Calculated values of density and mean nearest-neighbour distance across crystals that contain germanium

What follows is a table of density and mean nearest-neighbour distance for 8 crystals that contain germanium, computed with UPET 0.3.1 at the PET-MAD-S 1.6 level. Unlike the other columns, the mean atomic mass is not calculated in these runs. It is derived from the formula alone.

| crystal | structure | density (g/cm³) | mean atomic mass (u) | mean nearest-neighbour distance (Å) |
|---|---|---|---|---|
| TiVSi2Ge2 | C2 | 5.899 | 50.04 | 2.54 |
| Ge3Sn | Fm-3m | 6.749 | 84.15 | 3.00 |
| SiGe | Ama2 | 3.908 | 50.36 | 2.38 |
| TiGeN2O | Cm | 3.840 | 32.90 | 1.80 |
| CuGe3Te4 | Cmmm | 6.624 | 98.98 | 2.88 |
| CdGeN2 | P3m1 | 6.525 | 53.26 | 1.92 |
| Si3Ge4Sn2C | Cm | 4.908 | 62.42 | 2.27 |
| Zn2Ge | cubic Laves | 6.913 | 67.80 | 2.73 |

A larger mean nearest-neighbour distance mostly goes together with a higher mean atomic mass in this set, with some exceptions. One departure from this trend is TiVSi2Ge2: its mean nearest-neighbour distance of 2.54 Å is larger than that of CdGeN2 (1.92 Å), yet its mean atomic mass, 50.04 u, is lower than the 53.26 u of CdGeN2. The mean nearest-neighbour distance ranges from 1.80 Å for TiGeN2O up to 3.00 Å for Ge3Sn.

Whether every crystal in this set can be made is not something these calculations reveal, and some of the structures exist only on paper.